Molybdenum-doped crystals that contain oxygen, calculated distance to the site's neighbours and change in volume per atom

The table lists distance to the site's neighbours and change in volume per atom for 11 molybdenum-doped crystals that contain oxygen, calculated with MACE-MPA-0 in MACE 0.3.16.

| crystal | crystal structure | defect | mean distance to neighbours (Å) | change in volume (%) |
|---|---|---|---|---|
| TaNb2BiO10 | Amm2 | Mo-doped, cell of 28 atoms | 1.87 | 1.635 |
| Ta3VO10 | Amm2 | Mo-doped, cell of 42 atoms | 1.90 | 1.220 |
| Ba2ZnWO6 | Fm-3m | Mo-doped, cell of 40 atoms | 1.96 | -0.258 |
| LiTaO3 | Cmcm | Mo-doped, cell of 30 atoms | 1.97 | -0.310 |
| Li2TaNbO6 | R-3 | Mo-doped, cell of 40 atoms | 1.99 | -0.266 |
| LaTaO4 | Cmc2_1 | Mo-doped, cell of 24 atoms | 2.00 | -0.159 |
| KSbO3 | R-3 | Mo-doped, cell of 40 atoms | 2.03 | 0.115 |
| TiO2 | rutile | Mo-doped, cell of 48 atoms | 2.06 | 1.601 |
| Al3GaO6 | R3 | Mo-doped, cell of 40 atoms | 2.11 | 3.200 |
| GaInO3 | R32 | Mo-doped, cell of 40 atoms | 2.16 | -0.037 |
| ScGaIn2O6 | R3 | Mo-doped, cell of 40 atoms | 2.17 | -0.231 |

In this table the distance to the site's neighbours and the change in volume per atom show no clear relation. Mo-doped Al3GaO6 has the largest change in volume per atom in the table, 3.200 %, and Mo-doped LiTaO3 the smallest, -0.310 %.